Computed maximum atomic spin moment, mean nearest-neighbour distance and density of crystals that contain chlorine

Calculations with rev-vdW-DF2, run in VASP 6.6.1, gave the maximum atomic spin moment, mean nearest-neighbour distance and density of 13 crystals that contain chlorine, which are listed in the table. The mean atomic mass in the table was not a result of the calculations but followed from the formula of each crystal.

| crystal | max. spin moment of an atom (μB) | mean nearest-neighbour distance (Å) | mean atomic mass (u) | density (g/cm³) |
|---|---|---|---|---|
| AlFeCl2O2 (Pmm2) | 3.405 | 2.0410 | 30.95 | 3.337 |
| VClO (P2/c) | 1.443 | 2.0736 | 34.13 | 3.676 |
| ReCl6 (R-3) | 0.772 | 2.2937 | 56.99 | 4.010 |
| Mn2PCl (P3m1) | 3.450 | 2.3187 | 44.08 | 3.656 |
| FeNiAsCl (Pmm2) | 2.428 | 2.3574 | 56.23 | 5.231 |
| MnFeAsCl (Pmm2) | 2.459 | 2.3765 | 55.29 | 5.229 |
| MnNi2Cl6 (C2/m) | 4.411 | 2.4028 | 42.78 | 3.485 |
| Co3BrCl5 (Cm) | 2.478 | 2.4214 | 48.22 | 3.872 |
| NiPbCl4 (C2/m) | 1.441 | 2.5013 | 67.95 | 4.692 |
| NiICl (R3m) | 1.284 | 2.5388 | 73.68 | 5.104 |
| Ti2I3Cl3 (Amm2) | 0.115 | 2.5506 | 72.85 | 4.028 |
| VBiCl (P3m1) | 1.050 | 2.5624 | 98.46 | 7.256 |
| MnCl2 (fluorite) | 4.474 | 2.7268 | 41.95 | 3.347 |

MnCl2 gave the largest maximum atomic spin moment of all the crystals listed (4.474 μB), and Ti2I3Cl3 gave the smallest maximum atomic spin moment (0.115 μB). Across the table, the mean atomic mass was generally lower for crystals whose maximum atomic spin moment was larger.

Mn2PCl did not follow this tendency. Its maximum atomic spin moment was larger than that of VClO (3.450 μB against 1.443 μB), yet its mean atomic mass was higher, at 44.08 u against 34.13 u. A further deviation appeared when MnNi2Cl6 was compared with AlFeCl2O2. The mean atomic mass of MnNi2Cl6 came out higher (42.78 u against 30.95 u), although MnNi2Cl6 had the larger maximum atomic spin moment (4.411 μB against 3.405 μB). We compared the 4 crystals that contain manganese with the rest: their mean maximum atomic spin moment was 3.699 μB, compared with 1.602 μB for the others.